## Defect formation energy, maximum shift of a host atom and outward shift of the neighbours across point defects in crystals that contain indium

Here you will find 9 point defects in crystals that contain indium, each with its defect formation energy, maximum shift of a host atom and outward shift of the neighbours as calculated in UPET 0.3.1 at the PET-OMat-S+D3(BJ) level.

| crystal | crystal structure | defect | defect formation energy (eV) | max. shift of a host atom (Å) | mean outward shift of neighbours (Å) |
|---|---|---|---|---|---|
| GaInSeS | P3m1 | Se-on-S antisite (next to 3 In), cell of 32 atoms | 0.31 | 0.033 | 0.0 |
| Ga3In3As5P | P3m1 | Ga-on-In antisite (site 1 of 3), cell of 36 atoms | -0.37 | 0.139 | -0.1 |
| GaIn2P3 | Imm2 | Ga-on-P antisite (next to 2 Ga and 2 In), cell of 30 atoms | 2.09 | 0.142 | 0.1 |
| GaIn5P6 | P3m1 | Ga-on-P antisite (site 1 of 6), cell of 36 atoms | 2.10 | 0.147 | 0.1 |
| AlGaIn2As4 | Pmm2 | In-on-As antisite (next to 2 Al and 2 Ga), cell of 32 atoms | 2.56 | 0.210 | 0.1 |
| AlGa2In3As3P3 | P31m | In-on-P antisite, cell of 36 atoms | 2.26 | 0.304 | 0.2 |
| InSe | P-6m2 | Se vacancy (site 2 of 2), cell of 31 atoms | 2.38 | 0.307 | -0.3 |
| In5As2P2N | R3m | In-on-As antisite (site 2 of 2), cell of 30 atoms | 1.82 | 0.321 | 0.1 |
| AlIn3SbP3 | Amm2 | Al vacancy, cell of 31 atoms | 2.92 | 0.497 | -0.4 |

- Crystals with a larger maximum shift of a host atom mostly have a higher defect formation energy as well.
- It does not hold for the In-on-As antisite in In5As2P2N and the In-on-As antisite in AlGaIn2As4. Here the crystal with the larger maximum shift of a host atom, the In-on-As antisite in In5As2P2N (0.321 Å against 0.210 Å), is also the one whose defect formation energy is lower (1.82 eV against 2.56 eV).
- The maximum shift of a host atom ranges from 0.033 Å for the Se-on-S antisite in GaInSeS up to 0.497 Å for the Al vacancy in AlIn3SbP3.

All defects here are neutral. Their energies refer to atoms exchanged with the pure elements.